The table lists 6 crystals of space group P2_1 that contain phosphorus with their density, lattice parameter a and band gap, calculated with PBE in GPAW 26.7.0. The mean atomic mass needs no calculation beyond the formula itself. Densities calculated with PBE are usually slightly too low, because the volumes are slightly too large.

```
crystal     density (g/cm³)  mean atomic mass (u)  a (Å)  band gap (eV)
AgBiP2Se6              4.81                    85   7.14           1.73
Ba2Al4AsP3             3.64                    55   7.42           1.01
CsPH2O4                3.05                    29   4.98           5.07
NaBiP2Se6              4.75                    77   7.05           1.69
CoAsP                  6.30                    55   5.75           0.38
AlPO4                  2.09                    20   5.08           5.42
```

Of all entries, Ba2Al4AsP3 has the largest lattice parameter a (7.42 Å) and CsPH2O4 has the smallest (4.98 Å). The lattice parameter a and the mean atomic mass tend to rise together: a larger lattice parameter a usually means a higher mean atomic mass. For Ba2Al4AsP3 and NaBiP2Se6, the lattice parameter a is 7.42 Å and 7.05 Å, and the mean atomic mass is 55 u and 77 u. Here the crystal with the larger lattice parameter a has the lower mean atomic mass, against the tendency.